### Crystals of space group C2/m: band gap and effective electron mass

For 6 crystals of space group C2/m, the table gives the band gap and effective electron mass obtained from PBEsol+D3(BJ) calculations in GPAW. Before these calculations, all structures were relaxed with PBE+D3(BJ). Unlike the other columns, the mean atomic mass comes from the formula rather than from the calculations.

\begin{tabular}{lrrr}
\hline
crystal & mean atomic mass (u) & band gap (eV) & electron mass (mₑ) \\
\hline
MgCdCl4 & 46.4 & 3.75 & 0.434 \\
ZnCd2Cl6 & 55.9 & 3.43 & 0.361 \\
MgZnBr4 & 68.2 & 3.23 & 0.321 \\
Cd2HgCl6 & 70.9 & 2.52 & 0.417 \\
InAuCl4 & 75.6 & 0.81 & 0.448 \\
CaCdCl4 & 49.0 & 3.63 & 0.468 \\
\hline
\end{tabular}

Among these crystals, CaCdCl4 has the largest effective electron mass, at 0.468 mₑ, while MgZnBr4 has the smallest, at 0.321 mₑ. Between the effective electron mass and the band gap, no clear relation can be seen in these results.